**Density of states near the Fermi level, density and mean nearest-neighbour distance of crystals of space group P-6m2 that contain carbon**

The table below holds 8 crystals of space group P-6m2 that contain carbon. Its columns give the density of states near the Fermi level, density and mean nearest-neighbour distance. The values come from calculations with PBE in GPAW.

| crystal | DOS within 0.2 eV of the Fermi level (states/eV per atom) | density (g/cm³) | mean nearest-neighbour distance (Å) |
|---|---|---|---|
| Li6CS | 0.105 | 1.428 | 2.17 |
| Nb4VC2N3 | 0.513 | 7.574 | 2.20 |
| Mn4AlInC2 | 0.660 | 6.688 | 2.17 |
| TiTaC2 | 0.304 | 8.271 | 2.12 |
| K2VCS | 0.657 | 2.489 | 2.58 |
| Cd3Ge3B2C2 | 0.330 | 6.293 | 2.22 |
| Ag6SeC | 0.281 | 8.363 | 2.48 |
| TiVC2 | 0.479 | 5.308 | 2.10 |

In this table, knowing the density of states near the Fermi level of a crystal tells us little about its mean nearest-neighbour distance. Of all crystals in the table, Mn4AlInC2 has the highest density of states near the Fermi level, at 0.660 states/eV per atom. The lowest density of states near the Fermi level belongs to Li6CS, at 0.105 states/eV per atom. Consider the 3 crystals that contain vanadium. Their density of states near the Fermi level averages 0.550 states/eV per atom. For all other crystals, the average is 0.336 states/eV per atom.